Table of shear modulus and transverse speed of sound for crystals of four elements

Using PET-OMat-S in UPET, we calculate the shear modulus and transverse speed of sound for each of 7 crystals of four elements. The table shows the values.

| crystal | structure | shear modulus (GPa) | transverse speed of sound (km/s) |
|---|---|---|---|
| ZrTaCN | P4/mmm | 158.4 | 3.865 |
| HfTiTa2Si8 | P2 | 109.4 | 3.812 |
| AlGa2As2N | Pm | 47.2 | 3.113 |
| Ga2B2Sb3P | Fmm2 | 41.7 | 2.784 |
| Pb10TeSeS8 | P-1 | 24.8 | 1.819 |
| Ba2Mg3Hf2Co2 | P2/m | 19.8 | 1.808 |
| AlGaTl4Sb6 | Pm | 16.0 | 1.587 |

Sorted by shear modulus, the crystals stand in exactly the same order as sorted by transverse speed of sound, without exception. AlGaTl4Sb6 gives the lowest shear modulus we find in this table, 16.0 GPa, while ZrTaCN gives the highest shear modulus, 158.4 GPa.